# Calculated distance to the site's neighbours and substitution energy for tellurium-doped crystals that contain bromine

The table below lists the distance to the site's neighbours and substitution energy of 9 tellurium-doped crystals that contain bromine, all calculated with PBEsol in GPAW.

| crystal | crystal structure | defect | mean distance to neighbours (Å) | substitution energy (eV) |
|---|---|---|---|---|
| Cs2BrCl | P4/mmm | Te-doped, +1.2% biaxial strain in the (001) plane, cell of 32 atoms | 3.955 | 3.37 |
| Cs2IBr | I4/mmm | Te-doped, −0.8% biaxial strain in the (001) plane, cell of 32 atoms | 3.866 | 3.15 |
| CsBr | CsCl type | Te-doped, cell of 32 atoms | 3.774 | 3.36 |
| Na4PBr | R-3m | Te-doped, cell of 24 atoms | 3.131 | 1.02 |
| LiCrPBr | P3m1 | Te-doped, cell of 36 atoms | 2.745 | 1.39 |
| WAsBr | – | Te-doped, sheet, cell of 36 atoms | 2.734 | -0.15 |
| Ge4P2BrCl | – | Te-doped, sheet, cell of 32 atoms | 2.684 | 1.72 |
| Ge2PBr | – | Te-doped, sheet, cell of 32 atoms | 2.665 | 1.53 |
| SrLi4Se2Br2 | P4/mmm | Te-doped, cell of 36 atoms | 2.637 | 0.85 |

The substitution energy is highest for Te-doped Cs2BrCl, at 3.37 eV, and lowest for Te-doped WAsBr, at -0.15 eV. Compare the distance to the site's neighbours with the substitution energy: where one is larger, the other is usually higher too. The tendency does not hold for Te-doped Na4PBr and Te-doped Ge4P2BrCl. The distance to the site's neighbours of Te-doped Na4PBr is larger, 3.131 Å against 2.684 Å, but its substitution energy, 1.02 eV, is lower than that of Te-doped Ge4P2BrCl, 1.72 eV. Te-doped WAsBr (2.734 Å) and Te-doped Ge4P2BrCl (2.684 Å) are close in distance to the site's neighbours, yet they stand well apart in substitution energy, at -0.15 eV and 1.72 eV. If we take only the 3 crystals that contain caesium, we find a mean substitution energy of 3.29 eV, compared with 1.06 eV for all others.